## Computed mean nearest-neighbour distance and surface energy of selected films that contain barium

The 13 films that contain barium in the following table were each treated with MACE-MPA-0 in MACE, and the table shows the calculated mean nearest-neighbour distance and surface energy.

| crystal | crystal structure | film | mean nearest-neighbour distance (Å) | surface energy (J/m²) |
|---|---|---|---|---|
| Ba2YNbO6(110) | Fm-3m | 12.0 Å | 2.18 | 1.21 |
| BaPt4Si4(100) | I4/m | 16.9 Å | 2.51 | 1.17 |
| BaSrHf2O6(100) | I-42m | 5.9 Å | 2.11 | 0.97 |
| BaSb2O6(11-20) | P-31m | 5.4 Å | 2.02 | 0.85 |
| BaMnO3(11-20) | P6_3/mmc | 11.5 Å | 2.09 | 0.84 |
| Ba2Sn3O8(110) | C2/m | 17.1 Å | 2.15 | 0.76 |
| BaO(110) | rock salt | 9.8 Å | 2.63 | 0.76 |
| BaAl2P2(11-20) | P6_3/mmc | 7.9 Å | 2.50 | 0.59 |
| BaScGa8(010) | C2/m | 4.6 Å | 2.68 | 0.58 |
| Ba2PCl(11-20) | R-3m | 9.2 Å | 3.10 | 0.57 |
| Ba2BiSb2(001) | Immm | 15.0 Å | 3.38 | 0.52 |
| BaS(11-20) | NiAs type | 4.4 Å | 2.99 | 0.42 |
| CsBaI3(010) | Pnma | 5.2 Å | 3.46 | 0.11 |

Crystals with a higher surface energy tend to have a smaller mean nearest-neighbour distance, although the trend is not perfect. Ba2YNbO6(110) and BaSb2O6(11-20) go against this tendency. The surface energy is higher for Ba2YNbO6(110) (1.21 J/m²) than for BaSb2O6(11-20) (0.85 J/m²), whereas the mean nearest-neighbour distance of Ba2YNbO6(110), 2.18 Å, is larger than that of BaSb2O6(11-20), 2.02 Å. Another pair that breaks the pattern is BaPt4Si4(100) and BaMnO3(11-20). Although BaPt4Si4(100) has the higher surface energy, at 1.17 J/m² compared with 0.84 J/m², its mean nearest-neighbour distance of 2.51 Å is larger than that of BaMnO3(11-20), which is 2.09 Å. The highest surface energy here is that of Ba2YNbO6(110), 1.21 J/m², and the lowest is found for CsBaI3(010), 0.11 J/m².